Calculations with rev-vdW-DF2 in CP2K gave the band gaps of the 7 crystals that contain gallium listed here. Before these calculations, the structures had been relaxed with PBE+D3(BJ). Mean atomic masses were taken from the formulas and did not come from the calculations.

```
crystal       structure  mean atomic mass (u)  band gap (eV)
AlGa2B3N6           P-6                    24            2.6
Al2Ga3B3N8         Pmm2                    25            1.9
Ga2SeS            P-6m2                    63            0.9
Ga2SeS              R3m                    63            0.8
Ga2Ag2Se3S         P3m1                    78            0.0
Ga2In2Se3S         P3m1                    80            0.5
Ga2In2TeSeS2         P3                    80            0.0
```

Band gap and mean atomic mass tended to move in opposite directions: where the band gap was larger, the mean atomic mass was mostly lower. Ga2In2Se3S and Ga2Ag2Se3S did not follow this tendency. Ga2In2Se3S had the larger band gap of the two (0.5 eV against 0.0 eV), but its mean atomic mass of 80 u was higher than the 78 u of Ga2Ag2Se3S.